## Degree of spin polarisation near the Fermi level and maximum atomic spin moment for a set of crystals of space group P-3m1

Listed below are 6 crystals of space group P-3m1 with their degree of spin polarisation near the Fermi level and maximum atomic spin moment. These are calculated values, obtained with TPSS in VASP 6.6.1. All structures had first been relaxed with PBE, and the calculations were made on those. The mean atomic mass in the table is not a result of the calculations. It follows directly from the formula.

```
crystal   mean atomic mass (u)  degree of spin polarisation (%)  max. spin moment of an atom (μB)
Co2NiPt3                 127.0                             78.5                             2.039
Fe2Ni                     56.8                             69.1                             2.564
Al3Co2Ni                  42.9                             42.2                             0.610
Ti4Cr2CN                  40.2                              7.5                             2.394
Hf4Cr2CN                 105.5                              3.9                             2.595
In3Co2Ni                  86.8                              0.2                             0.923
```

The degree of spin polarisation near the Fermi level is highest for Co2NiPt3 and lowest for In3Co2Ni, at 78.5 % and 0.2 %. As far as this table shows, the degree of spin polarisation near the Fermi level gives no clear indication of the mean atomic mass.